Summary of work function and density of states near the Fermi level for films with (11-20) faces

The table below lists the work function and density of states near the Fermi level of 10 films with (11-20) faces, as calculated with r2SCAN+rVV10 in the unnamed plane-wave code.

```
crystal             crystal structure   film  work function (eV)  DOS within 0.2 eV of the Fermi level (states/eV per atom)
Al3NiPt(11-20)                   P3m1  6.2 Å                 4.8                                                        0.4
Co2NiSi6(11-20)                 P-3m1  7.5 Å                 5.1                                                        0.5
NbN(11-20)                    WC type  8.8 Å                 4.2                                                        0.5
WMoN2(11-20)                     P3m1  8.7 Å                 4.2                                                        0.5
Ta2BP(11-20)                     R-3m  5.0 Å                 4.6                                                        0.5
Ti2CoNi2Si4(11-20)               P3m1  5.8 Å                 4.5                                                        0.5
TaWC(11-20)                      P3m1  6.1 Å                 4.1                                                        0.6
Al3Ni2(11-20)                   P-3m1  4.0 Å                 4.7                                                        0.7
LaI(11-20)                  NiAs type  8.0 Å                 2.3                                                        0.8
ThAl2(11-20)                   P6/mmm  4.4 Å                 4.1                                                        1.2
```

At 5.1 eV, the work function of Co2NiSi6(11-20) is the largest in this set. That of LaI(11-20), at 2.3 eV, is the smallest. The density of states near the Fermi level tends to decrease as the work function increases. Crystals whose work function is larger mostly show a lower density of states near the Fermi level.

The tendency is not followed by Al3Ni2(11-20) and NbN(11-20). Here Al3Ni2(11-20) has the larger work function, 4.7 eV compared with 4.2 eV, while its density of states near the Fermi level of 0.7 states/eV per atom is higher than the value of 0.5 states/eV per atom for NbN(11-20). Separating the 4 crystals that contain nickel from the rest gives mean work functions of 4.8 eV and 3.9 eV, respectively.